Below are the elastic constant C44 and Young's modulus for 8 crystals of space group P3m1 that contain iridium. I computed every value with MACE-MPA-0 in MACE.

```
crystal    C44 (GPa)  Young's modulus (GPa)
CoIrRu2       135.96                    429
NiIrRu2       121.00                    379
Co3Ir2Ru       99.59                    343
Co8Pd3Ir3      73.82                    257
Al3Pt4Ir       61.60                    165
Ir7SiGe        59.42                    162
CuAgPtIr       40.65                    159
PdIrRuSi6      11.81                     53
```

Here the elastic constant C44 follows the Young's modulus without exception: both give the same order of crystals.